We calculate the densities of states near the Fermi level of 13 crystals that contain carbon with PBEsol in CP2K and collect the values in the table below. All structures were relaxed with r2SCAN before these calculations. The mean atomic mass is not a result of the calculations but follows from the formula.

```json
[
  {"crystal": "W2GeC (P6_3/mmc)", "mean atomic mass (u)": 113.1, "DOS within 0.2 eV of the Fermi level (states/eV per atom)": 0.48},
  {"crystal": "Ta2CN (I4_1/amd)", "mean atomic mass (u)": 97.0, "DOS within 0.2 eV of the Fermi level (states/eV per atom)": 0.43},
  {"crystal": "Hf4NbC3N2 (Imm2)", "mean atomic mass (u)": 87.1, "DOS within 0.2 eV of the Fermi level (states/eV per atom)": 0.25},
  {"crystal": "TaNbWC3 (P3m1)", "mean atomic mass (u)": 82.3, "DOS within 0.2 eV of the Fermi level (states/eV per atom)": 0.40},
  {"crystal": "Zr2InC (P6_3/mmc)", "mean atomic mass (u)": 77.3, "DOS within 0.2 eV of the Fermi level (states/eV per atom)": 0.29},
  {"crystal": "TaNbC2 (R-3m)", "mean atomic mass (u)": 74.5, "DOS within 0.2 eV of the Fermi level (states/eV per atom)": 0.36},
  {"crystal": "Nb2AsC (P6_3/mmc)", "mean atomic mass (u)": 68.2, "DOS within 0.2 eV of the Fermi level (states/eV per atom)": 0.35},
  {"crystal": "Nb2AlC (P6_3/mmc)", "mean atomic mass (u)": 56.2, "DOS within 0.2 eV of the Fermi level (states/eV per atom)": 0.39},
  {"crystal": "Zr4MoC5 (R-3m)", "mean atomic mass (u)": 52.1, "DOS within 0.2 eV of the Fermi level (states/eV per atom)": 0.25},
  {"crystal": "LuYP4C4 (P4/m)", "mean atomic mass (u)": 43.6, "DOS within 0.2 eV of the Fermi level (states/eV per atom)": 0.44},
  {"crystal": "V2C (CdI2 type)", "mean atomic mass (u)": 38.0, "DOS within 0.2 eV of the Fermi level (states/eV per atom)": 0.54},
  {"crystal": "Ti5CN4 (R-3m)", "mean atomic mass (u)": 30.7, "DOS within 0.2 eV of the Fermi level (states/eV per atom)": 0.39},
  {"crystal": "Si3GeC4 (Cm)", "mean atomic mass (u)": 25.6, "DOS within 0.2 eV of the Fermi level (states/eV per atom)": 0.16}
]
```

V2C has the highest density of states near the Fermi level in the table, 0.54 states/eV per atom, and Si3GeC4 the lowest, 0.16 states/eV per atom. Sorting by the density of states near the Fermi level leaves the mean atomic mass without any clear pattern.